**Table of mean nearest-neighbour distance, effective hole mass and band gap for crystals of three elements**

We computed the mean nearest-neighbour distance, effective hole mass and band gap of 11 crystals of three elements with rev-vdW-DF2 in VASP. The values are listed below.

```
crystal           mean nearest-neighbour distance (Å)  hole mass (mₑ)  band gap (eV)
Bi6Te7Se2 (C2/m)                               3.0167             0.1           0.31
MgZn3I8 (P-3m1)                                2.8660             0.6           1.85
Sc4Te3Se3 (C2/m)                               2.7265             0.2           0.43
CdSnCl4 (C2/m)                                 2.6993             1.7           2.80
ZrHf2S6 (P-3m1)                                2.5506             0.7           0.79
AsSI (Pnma)                                    2.5244             0.5           1.22
Ga2SeS (P-6m2)                                 2.4149             0.3           0.96
MgSn7O8 (R3m)                                  2.1767             2.0           0.74
MgPbO2 (P4/nmm)                                2.1670             1.1           1.80
Ca3SO6 (P2_1/m)                                1.8658             1.3           3.49
AsPO4 (Pnma)                                   1.5954             4.1           4.58
```

- In most cases, a larger effective hole mass goes together with a larger band gap.
- MgSn7O8 is an exception to this trend: its effective hole mass is larger than that of MgZn3I8 (2.0 mₑ against 0.6 mₑ), yet its band gap is smaller (0.74 eV against 1.85 eV).
- Among the crystals in the table, AsPO4 has the largest band gap (4.58 eV) and Bi6Te7Se2 has the smallest band gap (0.31 eV).